The bulk modulus, minimum direct gap and Young's modulus of 12 crystals of four elements are given below. Each value is a calculated result. The calculations used PBEsol in VASP 6.6.1.

| crystal | structure | bulk modulus (GPa) | minimum direct gap (eV) | Young's modulus (GPa) |
|---|---|---|---|---|
| TaAu3Te2Se2 | Cmm2 | 33.49 | 1.10 | 45.5 |
| Na2CuPS4 | I-4 | 36.00 | 2.18 | 26.9 |
| CuTeCN | R3m | 42.43 | 1.56 | 38.2 |
| Mg2Cd2TeSe3 | P3m1 | 46.35 | 0.89 | 37.6 |
| KLi2AsO4 | I-42m | 57.71 | 4.30 | 82.2 |
| NaLaMg4P4 | P2/m | 58.25 | 0.92 | 93.9 |
| Al2CuAuSe4 | I-4 | 71.45 | 0.54 | 59.2 |
| KTiCuN2 | P-4m2 | 80.45 | 1.29 | 63.0 |
| ZnCdW2O8 | P2 | 139.14 | 2.94 | 115.2 |
| RbLaSn2O6 | P4/mmm | 155.23 | 1.79 | 228.0 |
| Sr2TaGaO6 | Fm-3m | 177.30 | 3.93 | 247.2 |
| ScAl2InN4 | P4/mmm | 219.58 | 0.92 | 371.1 |

Crystals with a higher Young's modulus mostly have a higher bulk modulus as well. This is a tendency, not a strict rule. TaAu3Te2Se2 and Mg2Cd2TeSe3 go against this tendency. TaAu3Te2Se2 has the higher Young's modulus, 45.5 GPa against 37.6 GPa. Yet its bulk modulus is lower, 33.49 GPa against 46.35 GPa. The mean bulk modulus is 40.76 GPa for the 3 crystals that contain tellurium. It is 110.57 GPa for the others.